**Calculated change in volume per atom and density of states near the Fermi level of point defects in crystals that contain arsenic**

Using the unnamed code at the PBEsol level, we obtained the change in volume per atom and density of states near the Fermi level of 9 point defects in crystals that contain arsenic, as listed below.

| crystal | crystal structure | defect | change in volume (%) | DOS within 0.4 eV of the Fermi level (states/eV per atom) |
|---|---|---|---|---|
| Ba3LaAs2 | Immm | Ag-doped, cell of 30 atoms | 1.2 | 0.905 |
| Zn2Ni2SbAs | P4mm | P-doped, cell of 24 atoms | 1.2 | 0.401 |
| SrNiCuAs2 | I-4m2 | Ge-doped, cell of 25 atoms | −0.2 | 0.395 |
| Ga6Sb2As3P | Cm | 16.7% S | −0.1 | 0.334 |
| HfTiGa2As2 | C2 | Nb-doped, cell of 36 atoms | 0.1 | 0.309 |
| GaAl3As4 | P-3m1 | Si-doped, cell of 32 atoms | −0.2 | 0.303 |
| SrCuAs | P6_3/mmc | Zn-doped, cell of 24 atoms | 1.0 | 0.301 |
| In2AsN | P3m1 | C-doped, cell of 36 atoms | −0.2 | 0.174 |
| AlGaAsN | P3m1 | Be-doped, −1% biaxial strain in the (0001) plane, cell of 36 atoms | −0.6 | 0.145 |

Averaged over the 4 crystals that contain gallium, the change in volume per atom is −0.2 %. The remaining ones average 0.6 %. Crystals with a larger change in volume per atom tend to have a higher density of states near the Fermi level as well. Exceptions do occur. Zn-doped SrCuAs has a larger change in volume per atom than Ge-doped SrNiCuAs2 (1.0 % against −0.2 %), yet its density of states near the Fermi level is lower (0.301 states/eV per atom against 0.395 states/eV per atom).